This table holds calculated values of bulk modulus and Young's modulus for 8 crystals of three elements. The calculations used MACE-MPA-0 and were run in MACE.

```
crystal                bulk modulus (GPa)  Young's modulus (GPa)
Li2MgHg (P4/mmm)                     29.6                   36.1
Rb6PbO5 (I4mm)                       32.2                   42.1
LiGa2Cd (P2/m)                       36.7                   15.8
GaIn2As3 (Cm)                        53.5                   64.0
LiTbSi (half-Heusler)                67.7                  100.8
ScRhSe (half-Heusler)               119.9                   89.5
Ti2TaAl3 (Pmmm)                     146.1                  178.6
Ti5V3O16 (P1)                       174.9                  183.5
```

The Young's modulus is highest for Ti5V3O16 at 183.5 GPa and lowest for LiGa2Cd at 15.8 GPa. The table shows a tendency for the bulk modulus to rise along with the Young's modulus. An exception appears between Li2MgHg (Young's modulus 36.1 GPa, bulk modulus 29.6 GPa) and LiGa2Cd (Young's modulus 15.8 GPa, bulk modulus 36.7 GPa). The Young's modulus is higher for Li2MgHg, but its bulk modulus is lower. The 3 crystals that contain lithium have a mean Young's modulus of 50.9 GPa, the others one of 111.5 GPa.